For each of 6 crystals that contain thallium, the table shows the elastic constant C11 and elastic constant C44. These are calculated values (WC, SIESTA 5.4.2).

```
crystal	structure	C11 (GPa)	C44 (GPa)
TlCuS2	P-4m2	100.66	27
TlCuTe2	P-4m2	66.43	22
CaTl	CsCl type	47.85	31
CsHfTlF6	P3m1	45.59	13
Tl2BrCl	R-3m	35.54	17
RbTlTe2	P6_3/mmc	34.72	12
```

The highest elastic constant C11 belongs to TlCuS2 (100.66 GPa), the lowest elastic constant C11 to RbTlTe2 (34.72 GPa). The elastic constant C44 mostly goes up with the elastic constant C11. The tendency does not hold for TlCuS2 and CaTl. With 100.66 GPa, TlCuS2 has a higher elastic constant C11 than CaTl (47.85 GPa), while its elastic constant C44, 27 GPa, is lower than that of CaTl (31 GPa).